Computed longitudinal speed of sound and mean nearest-neighbour distance across crystals of 5 elements

The following table gathers 9 crystals of 5 elements, together with their longitudinal speed of sound and mean nearest-neighbour distance as calculated at the SevenNet-l3i5 level in SevenNet 0.13.0.

| crystal | longitudinal speed of sound (km/s) | mean nearest-neighbour distance (Å) |
|---|---|---|
| Sc4Al3GaIn2N10 (Cm) | 7.7 | 2.166 |
| MgZnGeSnO6 (R3) | 6.1 | 1.971 |
| Ca2Hf4ZnSnO12 (Immm) | 6.1 | 2.134 |
| Al4Co2NiCuRu4 (C2/m) | 5.9 | 2.523 |
| TaNbIr4Mo2Si4 (Pm) | 4.9 | 2.470 |
| Zr3Mn3Ir3Si2Ge (Imm2) | 4.6 | 2.634 |
| AlGaIn4As5P (Cm) | 4.3 | 2.559 |
| AlInHgTe2Se2 (C2) | 2.8 | 2.584 |
| Cd2Ge2Bi2AsP (P1) | 2.8 | 2.559 |

There is a general tendency in the table for the longitudinal speed of sound to decrease as the mean nearest-neighbour distance increases. Contrary to this tendency, Zr3Mn3Ir3Si2Ge has a larger mean nearest-neighbour distance than Cd2Ge2Bi2AsP (2.634 Å against 2.559 Å), while its longitudinal speed of sound is higher (4.6 km/s against 2.8 km/s).